The table lists formation energy, volume per atom and density for 12 crystals of space group Cmcm that contain selenium, calculated with MACE-MPA-0 in MACE. The calculations do not produce the mean atomic mass. The formula determines it.

\begin{tabular}{lrrrr}
\hline
crystal & formation energy (eV/atom) & mean atomic mass (u) & volume per atom (Å³) & density (g/cm³) \\
\hline
Ni3Se2S & -0.2418 & 61.01 & 17.037 & 5.9 \\
SrCuSeO & -1.3344 & 61.53 & 20.614 & 5.0 \\
CsAuSe & -0.7966 & 136.28 & 38.819 & 5.8 \\
Ga2Tl2Te3Se & -0.4408 & 126.25 & 31.765 & 6.6 \\
CdSeO4 & -1.0306 & 42.56 & 15.343 & 4.6 \\
CsLuCdSe3 & -1.3506 & 109.53 & 32.025 & 5.7 \\
CsYHgSe3 & -1.2510 & 109.89 & 32.791 & 5.6 \\
CuSe & -0.1460 & 71.26 & 20.261 & 5.8 \\
RbAuSe & -0.7655 & 120.47 & 34.872 & 5.7 \\
MgSeO4 & -1.5848 & 27.88 & 12.819 & 3.6 \\
RbInSe & -0.4897 & 93.09 & 33.142 & 4.7 \\
CaSe4S & -0.4778 & 64.67 & 30.812 & 3.5 \\
\hline
\end{tabular}

Crystals with a higher mean atomic mass tend to have a larger volume per atom as well. Exceptions exist, among them Ga2Tl2Te3Se and RbInSe. The mean atomic mass of Ga2Tl2Te3Se is higher (126.25 u versus 93.09 u), while its volume per atom is smaller (31.765 Å³ versus 33.142 Å³).

Of the crystals listed, 3 contain oxygen. Their mean volume per atom is 16.259 Å³, that of the others 30.169 Å³. The volume per atom ranges from 12.819 Å³ for MgSeO4 to 38.819 Å³ for CsAuSe.